This table collects calculated values of net spin moments per atom for 16 crystals that contain chromium. The calculations used LDA as implemented in GPAW 26.7.0. The calculations start from structures relaxed with another method, PBE. No calculation enters the mean atomic mass. It is derived from the formula of each crystal.

| crystal | structure | mean atomic mass (u) | net moment per atom (μB) |
|---|---|---|---|
| NaCrO2 | C2/m | 26.7 | 0.00 |
| K6CrIrF12 | R-3m | 35.3 | 0.15 |
| Cr4AlCuS8 | F-43m | 39.6 | 0.85 |
| CrSi | P2_13 | 40.0 | 0.00 |
| Cr4GaCuS8 | F-43m | 42.7 | 0.84 |
| Cr2CdS4 | spinel | 49.2 | 0.86 |
| Zr2CrB2 | P4/mbm | 51.2 | 0.05 |
| Cs2CrAgCl6 | P-3m1 | 63.8 | 0.30 |
| CrAlInCu | P4mm | 64.3 | 0.57 |
| HfCrN2 | P-3m1 | 64.6 | 0.58 |
| TaCrN2 | P-3m1 | 65.2 | 0.00 |
| Ta2NbV2CrC4 | Pm | 65.7 | 0.00 |
| CrAuS2 | R-3m | 78.3 | 0.75 |
| LaCrGe3 | P6_3/mmc | 81.8 | 0.25 |
| CrTe | NiAs type | 89.8 | 1.88 |
| MgCr4Te8 | R-3m | 96.4 | 0.84 |

The mean atomic mass does not follow the net spin moment per atom in any evident way. Cr4AlCuS8 and MgCr4Te8 match closely in net spin moment per atom, at 0.85 μB and 0.84 μB respectively. Their mean atomic masses, 39.6 u and 96.4 u, do not. Whether each of these crystals can actually be made is not settled by such calculations. Some are known only on paper.